# Net spin moment per atom, degree of spin polarisation near the Fermi level and mean nearest-neighbour distance of crystals of space group Pm

The following 6 crystals of space group Pm are listed with their net spin moment per atom, degree of spin polarisation near the Fermi level and mean nearest-neighbour distance, as calculated in the unnamed code with PBEsol.

```
crystal	net moment per atom (μB)	degree of spin polarisation (%)	mean nearest-neighbour distance (Å)
Ni5Pd3	0.544	79	2.479
V3Mn3Pb2	0.498	17	2.402
HfVN2F2	0.167	100	1.970
VGeN2F2	0.165	84	1.911
FePd3B4	0.120	13	1.996
FeNi3B4	0.067	7	1.935
```

The table shows a tendency toward a larger mean nearest-neighbour distance in crystals with a larger net spin moment per atom. Against the tendency: net spin moment per atom 0.167 μB for HfVN2F2 and 0.120 μB for FePd3B4, mean nearest-neighbour distance 1.970 Å and 1.996 Å. The mean nearest-neighbour distance of HfVN2F2 is thus smaller despite its larger net spin moment per atom. Mean nearest-neighbour distance ranges from 1.911 Å for VGeN2F2 to 2.479 Å for Ni5Pd3.